### Crystals that contain calcium: formation energy and volume per atom

Let's start with the table. It has 9 crystals that contain calcium, and the formation energy and volume per atom for each come from calculations with PBE in VASP 6.6.1.

```
crystal            formation energy (eV/atom)  volume per atom (Å³)
CaZnH4 (Cmmm)                           -0.10                 11.43
CaCu5 (F-43m)                           -0.05                 14.92
Ca3Li8Co4 (Fm-3m)                        0.30                 18.36
Ca3Ag3BiP2 (P-6)                        -0.66                 22.40
CaZnSn2 (P4/mmm)                        -0.31                 24.55
CaMg4Zr (P-6m2)                          0.07                 24.96
Ca2Hg3Sn (R-3m)                         -0.35                 27.11
CaTbFe (Pnma)                            0.09                 27.17
Ca5CdCo2 (I4/mcm)                        0.00                 28.10
```

Knowing the formation energy of a crystal in this table doesn't really tell you much about its volume per atom. The formation energy spans from -0.66 eV/atom for Ca3Ag3BiP2 up to 0.30 eV/atom for Ca3Li8Co4.